Below are 6 crystals of four elements with their mean nearest-neighbour distance, minimum direct gap and bulk modulus. All values were calculated with r2SCAN in the unnamed plane-wave code. The calculations don't establish that all of these crystals can be made. Some are purely hypothetical.

\begin{tabular}{lrrrr}
\hline
crystal & structure & mean nearest-neighbour distance (Å) & minimum direct gap (eV) & bulk modulus (GPa) \\
\hline
La2YScO6 & P2\_1/c & 2.183 & 4.8 & 155.9 \\
Sc2AlInO6 & R3 & 1.979 & 4.6 & 197.0 \\
KLaHfO4 & P4/nmm & 2.168 & 4.0 & 97.2 \\
CsRbPb2Cl6 & Pmn2\_1 & 2.953 & 3.9 & 18.1 \\
K2TaVO6 & Fm-3m & 2.074 & 1.0 & 201.1 \\
Cu2HgSiSe4 & I-42m & 2.381 & 0.2 & 66.7 \\
\hline
\end{tabular}

On the whole, crystals with a higher bulk modulus have a smaller mean nearest-neighbour distance, though not without exceptions. Take La2YScO6 and KLaHfO4, which do not fit: the bulk modulus of La2YScO6 is higher (155.9 GPa, against 97.2 GPa for KLaHfO4), whilst its mean nearest-neighbour distance is larger (2.183 Å, against 2.168 Å). The bulk modulus is highest for K2TaVO6, at 201.1 GPa, and lowest for CsRbPb2Cl6, at 18.1 GPa.